## The density of states near the Fermi level and formation energy of crystals that contain tantalum

For 21 crystals that contain tantalum we have calculated the density of states near the Fermi level and formation energy with r2SCAN, using the unnamed plane-wave code, and the results are collected in the following table.

```
crystal	DOS within 0.2 eV of the Fermi level (states/eV per atom)	formation energy (eV/atom)
HfTa (P-3m1)	1.39	0.268
ScTa (P-3m1)	1.09	0.226
TaNbSi2 (P-6m2)	0.81	0.135
Ta2AgSb3 (P-4m2)	0.49	0.044
TaAl2Ni (Heusler)	0.75	-0.045
TiTa4Mo5 (P4/mmm)	0.89	-0.156
HfTa2Nb2Ge5 (R3m)	0.44	-0.173
TaPtMo2 (P4_2/mmc)	1.08	-0.215
TaPd3Rh5 (Imm2)	1.01	-0.234
TaWC (R3m)	0.47	-0.272
HfTi2TaSi4 (Pmmm)	0.53	-0.422
TaWN2 (Cm)	0.47	-0.488
Ti3Ta3SiGe2 (P-62m)	0.75	-0.576
TaAlCoIr (P4mm)	0.56	-0.581
Ta2AlCN2 (Pm)	0.33	-0.591
Ta3C2 (P-3m1)	0.49	-0.652
HfTaNb2C2 (P3m1)	0.57	-0.661
Ta2Nb2CN (P3m1)	0.38	-0.808
TaMoN2 (Imm2)	0.34	-0.894
Zr2TaC2N (P3m1)	0.28	-1.201
Ta3V2N5 (Amm2)	0.07	-1.288
```

On the whole, crystals with a higher formation energy also tend to have a higher density of states near the Fermi level, although the trend is not without exceptions. The tendency does not hold for HfTa2Nb2Ge5 and HfTaNb2C2. With a higher formation energy (−0.173 eV/atom against −0.661 eV/atom), HfTa2Nb2Ge5 still has a lower density of states near the Fermi level (0.44 states/eV per atom against 0.57 states/eV per atom). Splitting the table into the 6 crystals that contain nitrogen and those that do not, we find mean values of the density of states near the Fermi level of 0.31 states/eV per atom and 0.75 states/eV per atom respectively.